### Table of formation energy and Poisson's ratio: crystals that contain boron

The formation energy and Poisson's ratio of 7 crystals that contain boron were computed in MACE 0.3.16 at the MACE-MPA-0 level and are listed here.

| crystal | formation energy (eV/atom) | Poisson's ratio |
|---|---|---|
| B5Sb2AsP2 (R3m) | 0.1402 | 0.3173 |
| Hf5B4N (R-3m) | −0.7240 | 0.2705 |
| B6P5N (P31m) | −0.3297 | 0.2419 |
| Y2FeCo3B4 (C222) | −0.5412 | 0.2142 |
| TaVBe2B2 (P-6m2) | −0.5792 | 0.1876 |
| Ti2MnB6 (R-3m) | −0.8016 | 0.1442 |
| LuTiB4 (Immm) | −0.8022 | 0.1411 |

At 0.1402 eV/atom, the formation energy of B5Sb2AsP2 is the highest in the set, and at −0.8022 eV/atom, that of LuTiB4 is the lowest. In most pairs, the crystal with the higher Poisson's ratio also has the higher formation energy. Compare Hf5B4N with Y2FeCo3B4: the Poisson's ratio is 0.2705 against 0.2142, while the formation energy is −0.7240 eV/atom against −0.5412 eV/atom, so Hf5B4N has the lower formation energy despite the higher Poisson's ratio.